## Density and transverse speed of sound of crystals of space group Cmc2_1

For 11 crystals of space group Cmc2_1, the density and transverse speed of sound were calculated with MACE-MPA-0 using MACE 0.3.16, and the results are given below. Unlike the other columns, the mean atomic mass is determined by the composition alone and does not come from the calculations.

| crystal | mean atomic mass (u) | density (g/cm³) | transverse speed of sound (km/s) |
|---|---|---|---|
| Ba2MgAs2 | 90 | 4.48 | 2.021 |
| Mg2CdSe2S | 59 | 3.62 | 2.116 |
| Ga3P2N | 48 | 4.56 | 2.935 |
| Al3As2P | 44 | 3.21 | 3.343 |
| SiSn2C3 | 50 | 5.86 | 3.566 |
| MoAsP | 67 | 7.18 | 3.572 |
| Al3AsN2 | 31 | 3.70 | 3.951 |
| ZrTi3Si4 | 43 | 4.62 | 4.334 |
| Sc2SiO5 | 25 | 3.51 | 4.535 |
| Si3N2O3 | 20 | 3.53 | 5.354 |
| B3PN2 | 15 | 3.10 | 5.887 |

- Crystals with a higher transverse speed of sound tend to have a lower mean atomic mass.
- An exception to this tendency is MoAsP: its transverse speed of sound is higher than that of Ga3P2N (3.572 km/s against 2.935 km/s), yet its mean atomic mass is higher (67 u against 48 u).
- When the table is divided into the 4 crystals that contain nitrogen and the rest, mean values of the transverse speed of sound of 4.532 km/s and 3.355 km/s are found.